### Calculated Fermi velocity and density of states near the Fermi level for crystals of space group Cmmm

For 6 crystals of space group Cmmm, the Fermi velocity and density of states near the Fermi level were calculated with PBE in Elk and collected in the table below. The geometries used here came from an earlier relaxation with r2SCAN. Unlike the other columns, the mean atomic mass was derived from the formula rather than calculated.

```
crystal  mean atomic mass (u)  mean Fermi velocity (×10⁵ m/s)  DOS within 0.2 eV of the Fermi level (states/eV per atom)
AgRe                    147.0                           5.800                                                      0.759
AgMo                    101.9                           5.541                                                      0.701
AgW                     145.9                           5.707                                                      0.683
TaAg                    144.4                           5.725                                                      0.665
TiNbGe2                  71.5                           4.093                                                      0.551
AlAg                     67.4                          10.589                                                      0.273
```

No clear relation between the density of states near the Fermi level and the Fermi velocity appeared in this table. The Fermi velocity ranged from 4.093 ×10⁵ m/s for TiNbGe2 to 10.589 ×10⁵ m/s for AlAg.